### Calculated values of formation energy, volume per atom and density, crystals of space group P6_3/mmc

The following 13 crystals of space group P6_3/mmc were calculated with PET-OMAD-S in UPET. The table gives their formation energy, volume per atom and density.

```
crystal,formation energy (eV/atom),volume per atom (Å³),density (g/cm³)
Nb2PC,-0.883,13.341,7.120
BaHgAs,-0.703,29.480,7.751
Li2CuP,-0.579,13.120,3.430
MgGaAu2,-0.445,17.800,11.380
LiBC,-0.391,7.480,2.202
WN,-0.374,10.035,16.370
ZnPd3,-0.318,14.189,11.254
LuAl3C3,-0.299,11.967,5.787
Hf3Si2,-0.166,20.783,9.454
InAu2,-0.099,18.656,15.095
ZnSn3,0.101,23.838,7.340
AgSiB,0.408,13.881,5.852
AgGeB,0.554,14.873,7.120
```

Sorting by formation energy does not produce any recognizable order in the volume per atom. Of the crystals listed, 3 contain boron. Their mean formation energy is 0.190 eV/atom, while the others average -0.377 eV/atom. At 0.554 eV/atom, the formation energy of AgGeB is the highest in the set. The formation energy of Nb2PC, -0.883 eV/atom, is the lowest.